How sheets that contain tin compare in minimum direct gap and layer spacing

Each of the 10 sheets that contain tin in this table comes with its minimum direct gap and layer spacing, as calculated with PBE+D3(BJ) in GPAW 26.7.0.

| crystal | form | minimum direct gap (eV) | layer spacing (Å) |
|---|---|---|---|
| ZrSnN2Cl2 | 2 layers | 1.61 | 9.448 |
| Sn3SeS5 | 3 layers | 1.29 | 5.883 |
| SnPbI6 | 2 layers | 0.80 | 6.598 |
| SnSe2 | parallel, Se over Se | 1.06 | 6.872 |
| SnSeS | turned 180°, Se over S | 1.02 | 6.764 |
| SnPb3O4 | 2 layers | 1.71 | 5.883 |
| HfSn2Se2S4 | 2 layers | 1.07 | 5.964 |
| HfSn3Se8 | 2 layers | 0.35 | 6.075 |
| Sn2SeS3 | 3 layers | 0.96 | 5.889 |
| ZrSn3Se8 | 2 layers | 0.33 | 6.048 |

In this set, the minimum direct gap does not follow the layer spacing in any obvious way.